The entries of the following table give the minimum direct gap, formation energy and effective electron mass of 12 crystals that contain gallium, as computed with r2SCAN+D3(BJ) in VASP.

<table>
<tr><th>crystal</th><th>minimum direct gap (eV)</th><th>formation energy (eV/atom)</th><th>electron mass (mₑ)</th></tr>
<tr><td>GaIn3Te4 (Pm)</td><td>0.597</td><td>−0.4287</td><td>0.121</td></tr>
<tr><td>GaInSe2 (P-3m1)</td><td>0.940</td><td>−0.6421</td><td>0.129</td></tr>
<tr><td>Ga3InSe4 (P3m1)</td><td>1.123</td><td>−0.6560</td><td>0.135</td></tr>
<tr><td>GaIn3S4 (P3m1)</td><td>1.284</td><td>−0.7400</td><td>0.193</td></tr>
<tr><td>GaInS2 (P6_3mc)</td><td>1.501</td><td>−0.7488</td><td>0.200</td></tr>
<tr><td>GaIn3S4 (Pm)</td><td>1.315</td><td>−0.7482</td><td>0.205</td></tr>
<tr><td>Ga8Se7S (Pm)</td><td>1.459</td><td>−0.6941</td><td>0.209</td></tr>
<tr><td>GaTe (C2/m)</td><td>1.314</td><td>−0.4188</td><td>0.237</td></tr>
<tr><td>Ga8Te2Se3S3 (Cm)</td><td>1.301</td><td>−0.6286</td><td>0.273</td></tr>
<tr><td>GaSb3Te2SeS3 (Cm)</td><td>0.641</td><td>−0.2831</td><td>0.296</td></tr>
<tr><td>Ga2Ge4O11 (P-1)</td><td>2.546</td><td>−1.8502</td><td>0.381</td></tr>
<tr><td>Al3GaSb2P2 (P-4m2)</td><td>1.070</td><td>−0.3981</td><td>0.399</td></tr>
</table>

Of the crystals listed, GaSb3Te2SeS3 has the highest formation energy (−0.2831 eV/atom), while the lowest formation energy belongs to Ga2Ge4O11 (−1.8502 eV/atom). On the whole, the formation energy runs against the minimum direct gap, with crystals of larger minimum direct gap mostly showing a lower formation energy.

Comparing GaTe with GaInSe2 shows a departure from the tendency: GaTe has the larger minimum direct gap (1.314 eV versus 0.940 eV) but the higher formation energy (−0.4188 eV/atom versus −0.6421 eV/atom). Likewise, Ga8Te2Se3S3 does not follow the tendency when set beside Ga3InSe4. Its minimum direct gap of 1.301 eV is larger than the 1.123 eV of Ga3InSe4, while its formation energy, at −0.6286 eV/atom, is higher than the −0.6560 eV/atom of Ga3InSe4. Averaged over the 4 crystals that contain tellurium, the formation energy is −0.4398 eV/atom, compared with −0.8097 eV/atom for the others.